Calculated distance to the site's neighbours and change in volume per atom of point defects in crystals that contain arsenic

Listed below are 9 point defects in crystals that contain arsenic with their distance to the site's neighbours and change in volume per atom, all calculated with r2SCAN+D3(BJ) using GPAW 26.7.0.

```
crystal	crystal structure	defect	mean distance to neighbours (Å)	change in volume (%)
Al2InAs3	C222	Ge-doped, cell of 24 atoms	2.502	0.4
Ga2AsP	P-4m2	25% Ge	2.431	0.8
Al2GaInSb2As2	Pm	25% S, +1.2% biaxial strain in the (001) plane	2.602	-1.0
Al2GaAs3	P3m1	Te-doped, cell of 24 atoms	2.671	2.6
WAsI	Pm	25% Nb	2.843	2.9
In2SbAs	P-4m2	25% Sn	2.684	2.5
In5SbAs4	Cm	20% Pb	2.802	4.8
AlGaAsN	P3m1	25% Mg	2.084	1.6
As	R-3m	12.5% Pb, +2.4% biaxial strain in the (0001) plane	2.792	8.9
```

Most crystals with a larger distance to the site's neighbours also show a larger change in volume per atom. The tendency does not hold for Al2GaInSb2As2 with 25% S and AlGaAsN with 25% Mg. Although Al2GaInSb2As2 with 25% S has a larger distance to the site's neighbours, 2.602 Å against 2.084 Å, its change in volume per atom of -1.0 % is smaller than the 1.6 % of AlGaAsN with 25% Mg.